Table: volumes per atom for crystals of the CsCl type

The table lists volumes per atom for 13 crystals of the CsCl type, calculated with LDA in VASP 6.6.1. Unlike the other values, the mean atomic mass follows directly from the formula.

```
crystal  volume per atom (Å³)  mean atomic mass (u)
BeCo                     8.18                    34
FeCo                    10.52                    57
ZnCu                    11.88                    64
BAs                     12.03                    43
AlPt                    14.07                   111
TiOs                    14.07                   119
MgW                     16.02                   104
TiAu                    16.24                   122
HfOs                    16.39                   184
LiHg                    16.46                   104
ZrOs                    16.81                   141
WBi                     19.29                   196
InAg                    19.30                   111
```

Of all entries, BeCo shows the smallest volume per atom, 8.18 Å³, and InAg the largest volume per atom, 19.30 Å³. As a rule, where the volume per atom is larger, the mean atomic mass is higher too. Exceptions exist, among them InAg and HfOs. The volume per atom of InAg is larger (19.30 Å³ versus 16.39 Å³), while its mean atomic mass is lower (111 u versus 184 u). Going down the group, the volume per atom does not change in one direction: TiOs 14.07 Å³, ZrOs 16.81 Å³, HfOs 16.39 Å³.